### Defect formation energy, outward shift of the neighbours and maximum shift of a host atom of point defects in crystals that contain cadmium: calculated values

The table below gives the defect formation energy, outward shift of the neighbours and maximum shift of a host atom of 16 point defects in crystals that contain cadmium, calculated with PBE in the unnamed plane-wave code.

<table>
<tr><th>crystal</th><th>crystal structure</th><th>defect</th><th>defect formation energy (eV)</th><th>mean outward shift of neighbours (Å)</th><th>max. shift of a host atom (Å)</th></tr>
<tr><td>ZnCdGeSnO6</td><td>R3</td><td>Ge vacancy, cell of 39 atoms</td><td>9.296</td><td>0.544</td><td>0.936</td></tr>
<tr><td>Cd6TeSe2S3</td><td>Cm</td><td>Se vacancy (site 2 of 2), cell of 35 atoms</td><td>2.774</td><td>−0.230</td><td>0.857</td></tr>
<tr><td>Zn7CdS8</td><td>P3m1</td><td>S vacancy (site 8 of 8), cell of 47 atoms</td><td>3.161</td><td>−0.143</td><td>0.798</td></tr>
<tr><td>Cd5SeS4</td><td>R3m</td><td>S vacancy (site 1 of 4), cell of 29 atoms</td><td>2.721</td><td>−0.244</td><td>0.584</td></tr>
<tr><td>Cd3Hg2Se2S3</td><td>R3m</td><td>Hg-on-Se antisite (next to 4 Hg), cell of 40 atoms</td><td>1.644</td><td>0.184</td><td>0.554</td></tr>
<tr><td>ZnCd3O4</td><td>P-43m</td><td>Zn vacancy, cell of 31 atoms</td><td>5.538</td><td>0.492</td><td>0.492</td></tr>
<tr><td>Mg2Cd4TeS5</td><td>P3m1</td><td>Te vacancy, cell of 47 atoms</td><td>2.644</td><td>−0.247</td><td>0.488</td></tr>
<tr><td>ZnCdO2</td><td>Pmm2</td><td>Zn vacancy, +1% biaxial strain in the (100) plane, cell of 31 atoms</td><td>5.280</td><td>0.442</td><td>0.480</td></tr>
<tr><td>Cd2SnSe3</td><td>P-3m1</td><td>Se-on-Sn antisite, cell of 24 atoms</td><td>1.722</td><td>−0.033</td><td>0.416</td></tr>
<tr><td>MgZn3Cd2O6</td><td>Cm</td><td>O vacancy (site 1 of 6), cell of 35 atoms</td><td>2.301</td><td>−0.139</td><td>0.360</td></tr>
<tr><td>Zn2Cd4PdPt</td><td>Pmm2</td><td>Cd vacancy (site 1 of 4), cell of 31 atoms</td><td>0.656</td><td>−0.103</td><td>0.279</td></tr>
<tr><td>Zn2In2CdO6</td><td>R3m</td><td>Zn-on-In antisite (5-fold site), cell of 44 atoms</td><td>1.119</td><td>0.000</td><td>0.262</td></tr>
<tr><td>CdHg2Se3</td><td>P3m1</td><td>Hg vacancy (site 1 of 2), cell of 23 atoms</td><td>2.090</td><td>−0.177</td><td>0.204</td></tr>
<tr><td>MgCd4O5</td><td>Immm</td><td>Mg-on-Cd antisite (site 2 of 2), cell of 30 atoms</td><td>−2.913</td><td>−0.143</td><td>0.154</td></tr>
<tr><td>Cd2TeSe</td><td>P3m1</td><td>Se-on-Te antisite, cell of 36 atoms</td><td>−0.376</td><td>−0.131</td><td>0.134</td></tr>
<tr><td>Ti2CdPb</td><td>I4/mmm</td><td>Ti-on-Cd antisite, cell of 32 atoms</td><td>0.127</td><td>−0.062</td><td>0.103</td></tr>
</table>

Crystals with a higher defect formation energy tend, on the whole, to have a larger maximum shift of a host atom as well. An exception can be seen in the Zn vacancy in ZnCd3O4, whose defect formation energy (5.538 eV) is higher than that of the Se vacancy in Cd6TeSe2S3 (2.774 eV), while its maximum shift of a host atom (0.492 Å) is smaller than that of the Se vacancy in Cd6TeSe2S3 (0.857 Å). Likewise, the Zn vacancy in ZnCdO2 has a higher defect formation energy than the S vacancy in Cd5SeS4, at 5.280 eV against 2.721 eV, but a smaller maximum shift of a host atom, at 0.480 Å against 0.584 Å. I have treated the defects as neutral, and the energies are stated relative to the pure elements, with which atoms are exchanged.